Band gaps in a set of crystals of space group R3m that contain oxygen

The table below lists band gaps for 9 crystals of space group R3m that contain oxygen, calculated with HSE06 in VASP. The structures used here come from earlier relaxations with PBEsol. The mean atomic mass needs no calculation, since it follows from the formula of each crystal.

```
crystal     band gap (eV)  mean atomic mass (u)
TiSi3O8              5.99                 21.68
Ti3GeO8              5.09                 28.69
MgScGaO4             4.98                 29.00
Sr3TiMoO8            4.07                 41.13
RbLiTaNbO6           3.96                 46.23
ScInO3               3.84                 41.55
MgGaInO4             3.71                 38.98
LuGaO3               2.91                 58.54
GaInO3               1.88                 46.51
```

Crystals with a higher mean atomic mass tend to have a smaller band gap, though not in every case. RbLiTaNbO6 and MgGaInO4 go against this tendency. RbLiTaNbO6 has the higher mean atomic mass (46.23 u against 38.98 u), yet its band gap is larger (3.96 eV against 3.71 eV). For the 3 entries that contain titanium, the mean band gap is 5.05 eV. The remaining entries give 3.55 eV.